The table below lists the elastic constant C11 and effective hole mass of 16 crystals that contain mercury, all of which I calculated with r2SCAN in VASP 6.6.1.

| crystal | structure | C11 (GPa) | hole mass (mₑ) |
|---|---|---|---|
| MgHgO2 | R-3m | 156.6 | 1.3 |
| MgHgS2 | R-3m | 60.6 | 1.1 |
| HgTe | P3_221 | 25.4 | 0.7 |
| HgTe | P3_121 | 25.3 | 0.7 |
| Mg3Hg2S5 | I-4m2 | 90.9 | 0.6 |
| Cu2HgBr4 | I-42m | 27.8 | 0.5 |
| Cu2HgI4 | I-42m | 30.1 | 0.5 |
| Cu2HgSiS4 | I-42m | 109.6 | 0.5 |
| MgHgS2 | P-4m2 | 91.3 | 0.4 |
| Mg3Hg2Se5 | I-4m2 | 77.2 | 0.4 |
| Mg3Hg2Te5 | I-4m2 | 61.8 | 0.3 |
| GaAgHg2S4 | I-42m | 77.8 | 0.3 |
| AlCdCuHgSe4 | I-4 | 78.2 | 0.2 |
| MgBeHg2Te4 | P3m1 | 59.8 | 0.2 |
| AlAgHg2Te4 | I-42m | 56.8 | 0.1 |
| MgHgGe2As4 | I-4 | 91.2 | 0.1 |

I find the highest elastic constant C11 for MgHgO2 and the lowest for HgTe (P3_121), at 156.6 GPa and 25.3 GPa respectively. The effective hole mass does not follow the elastic constant C11 in any clear way here. Among the crystals that contain tellurium, 5 in all, the elastic constant C11 averages 45.8 GPa. The remaining crystals average 81.0 GPa.